### Calculated values of band gap and effective electron mass for crystals that contain lanthanum

Calculations with r2SCAN in VASP 6.6.1 supply the band gap and effective electron mass of 10 crystals that contain lanthanum, and the table collects the results. Before these calculations, the crystal structures had been relaxed with a different method, namely PBEsol. The mean atomic mass requires no calculation of the crystal at all, since it follows from the formula.

| crystal | structure | mean atomic mass (u) | band gap (eV) | electron mass (mₑ) |
|---|---|---|---|---|
| NaLaMg4Bi4 | P2/m | 110 | 0.8 | 0.3 |
| La2LuAlO6 | Pm | 58 | 3.7 | 0.6 |
| LaYSi2O7 | C2 | 36 | 5.4 | 0.6 |
| LaScHf2O7 | C2/c | 59 | 4.7 | 0.6 |
| LaSO | Cmce | 62 | 1.8 | 0.7 |
| LaNbO4 | Cmmm | 49 | 2.4 | 0.8 |
| LiLaW2Se8 | I-4 | 95 | 0.6 | 0.9 |
| La2YScO6 | Amm2 | 51 | 3.8 | 1.0 |
| LaYAl2O6 | R32 | 38 | 5.2 | 1.2 |
| La3ScO6 | P3m1 | 56 | 3.8 | 1.4 |

Of all the crystals in the table, LaYSi2O7 has the largest band gap, at 5.4 eV, whereas LiLaW2Se8 has the smallest band gap, at 0.6 eV. Crystals with a higher mean atomic mass tend to have a smaller band gap, although this is a tendency rather than a strict rule. LaScHf2O7 and LaNbO4 run against this tendency. LaScHf2O7 has the higher mean atomic mass (59 u against 49 u), while its band gap of 4.7 eV is larger than the 2.4 eV of LaNbO4. Grouping the table in two, the 3 crystals that contain yttrium reach a mean band gap of 4.8 eV, and the other crystals one of 2.5 eV.